# On the defect formation energy, outward shift of the neighbours and maximum shift of a host atom of germanium vacancies

The following table holds calculated defect formation energy, outward shift of the neighbours and maximum shift of a host atom for 15 germanium vacancies. The calculations used r2SCAN and were run in VASP.

```
crystal    crystal structure                                                defect  defect formation energy (eV)  mean outward shift of neighbours (Å)  max. shift of a host atom (Å)
LiPd2Ge              Heusler                          Ge vacancy, cell of 31 atoms                         2.053                                 0.031                          0.048
SiGe                   I-4m2  Ge vacancy (next to 2 Ge and 2 Si), cell of 29 atoms                         3.517                                -0.318                          0.456
Si6GeSn                  R3m                          Ge vacancy, cell of 31 atoms                         2.719                                -0.369                          1.222
Ge4Te3S                   Pm            Ge vacancy (site 3 of 4), cell of 31 atoms                         0.419                                 0.019                          0.365
Si3Ge5                  P3m1            Ge vacancy (site 5 of 5), cell of 31 atoms                         3.440                                -0.079                          0.325
GeSb2Te4                R-3m                          Ge vacancy, cell of 27 atoms                         0.465                                -0.051                          0.508
Ge                      Ia-3                          Ge vacancy, cell of 31 atoms                         1.492                                -0.406                          1.175
Si7Ge3Sn2               P3m1            Ge vacancy (site 2 of 3), cell of 35 atoms                         3.736                                -0.155                          0.373
Si5Ge2                   R3m            Ge vacancy (site 2 of 4), cell of 41 atoms                         3.273                                -0.622                          2.256
Si4Ge5Sn3               P3m1            Ge vacancy (site 5 of 5), cell of 35 atoms                         1.050                                -0.503                          0.552
Si4Ge3C                  R3m            Ge vacancy (site 2 of 3), cell of 31 atoms                         3.123                                -0.130                          0.322
Si3GeSnC3                 Cm                          Ge vacancy, cell of 31 atoms                         1.863                                -0.178                          0.318
SiGe4                   C2/m            Ge vacancy (site 4 of 4), cell of 29 atoms                         3.068                                -0.260                          0.321
GeSnO4                  Cmmm                          Ge vacancy, cell of 23 atoms                        12.317                                 0.154                          0.250
Si5Ge3                  Cmm2  Ge vacancy (next to 1 Ge and 3 Si), cell of 31 atoms                         3.660                                -0.283                          0.471
```

With 0.154 Å, the Ge vacancy in GeSnO4 has the largest outward shift of the neighbours of all, while the outward shift of the neighbours of the Ge vacancy in Si5Ge2, -0.622 Å, is the smallest in the table. As a tendency, the maximum shift of a host atom is smaller in those crystals whose outward shift of the neighbours is larger. Compare the Ge vacancy in GeSb2Te4 and the Ge vacancy in SiGe4: the first has the larger outward shift of the neighbours, -0.051 Å against -0.260 Å, but its maximum shift of a host atom is larger, 0.508 Å against 0.321 Å. The mean outward shift of the neighbours is -0.290 Å for the 10 crystals that contain silicon and -0.051 Å for the others.